**Calculated lattice thermal conductivity at 300 K and transverse speed of sound of crystals of space group P-4m2**

Below are lattice thermal conductivity at 300 K and transverse speed of sound for 10 crystals of space group P-4m2, as obtained from calculations with PET-OMAD-S in UPET 0.3.1.

| crystal | lattice thermal conductivity at 300 K (W/(m K)) | transverse speed of sound (km/s) |
|---|---|---|
| HgZnTe2 | 2 | 1.5 |
| In2SbP | 12 | 2.1 |
| CdZnS2 | 16 | 2.3 |
| AlGa2InAs4 | 14 | 2.5 |
| Al3InSb2As2 | 18 | 2.5 |
| ZnBeSe2 | 24 | 2.8 |
| ScInN2 | 56 | 2.9 |
| Al2Ga3InN6 | 62 | 4.0 |
| ScAl2Ga3N6 | 68 | 4.1 |
| GaAlN2 | 130 | 4.7 |

Of all entries, GaAlN2 shows the highest transverse speed of sound (4.7 km/s) and HgZnTe2 the lowest (1.5 km/s). A higher lattice thermal conductivity at 300 K mostly goes with a higher transverse speed of sound in this table. The tendency does not hold for CdZnS2 compared with AlGa2InAs4. With lattice thermal conductivity at 300 K values of 16 W/(m K) and 14 W/(m K), their transverse speeds of sound are 2.3 km/s and 2.5 km/s, so the transverse speed of sound of CdZnS2 is lower. The mean transverse speed of sound is 3.9 km/s among the 4 crystals that contain nitrogen and 2.3 km/s among the rest.